### Summary of Fermi velocity, net spin moment per atom and degree of spin polarisation near the Fermi level for crystals of space group Pmm2

For 8 crystals of space group Pmm2, the Fermi velocity, net spin moment per atom and degree of spin polarisation near the Fermi level were calculated with PBEsol, using VASP, and are summarised in the table. The crystal structures had been relaxed beforehand with PBE. The column of mean atomic mass is derived from the chemical formula alone.

| crystal | mean Fermi velocity (×10⁵ m/s) | mean atomic mass (u) | net moment per atom (μB) | degree of spin polarisation (%) |
|---|---|---|---|---|
| ScZr2V | 2.2 | 70 | 0.253 | 5.81 |
| ZrVN2 | 2.2 | 43 | 0.047 | 6.52 |
| MnCo2Ni | 1.8 | 58 | 1.369 | 16.92 |
| ScHf2V | 2.2 | 113 | 0.231 | 22.48 |
| Co2NiMo | 2.4 | 68 | 0.508 | 22.58 |
| NbCo2Ni | 2.8 | 67 | 0.573 | 37.20 |
| TaCo2Ni | 2.7 | 89 | 0.545 | 40.59 |
| FeCo2Ni | 3.0 | 58 | 1.612 | 63.36 |

- The Fermi velocity and the degree of spin polarisation near the Fermi level tend to rise together, with a higher Fermi velocity usually accompanied by a higher degree of spin polarisation near the Fermi level.
- One departure from this is found for ScZr2V compared with MnCo2Ni. The Fermi velocity is higher for ScZr2V (2.2 ×10⁵ m/s against 1.8 ×10⁵ m/s), but the degree of spin polarisation near the Fermi level is lower (5.81 % against 16.92 %).
- The degree of spin polarisation near the Fermi level is highest for FeCo2Ni, with 63.36 %, and lowest for ScZr2V, with 5.81 %.
- Among the 3 crystals that contain vanadium, the degree of spin polarisation near the Fermi level averages 11.60 %, against 36.13 % among the others.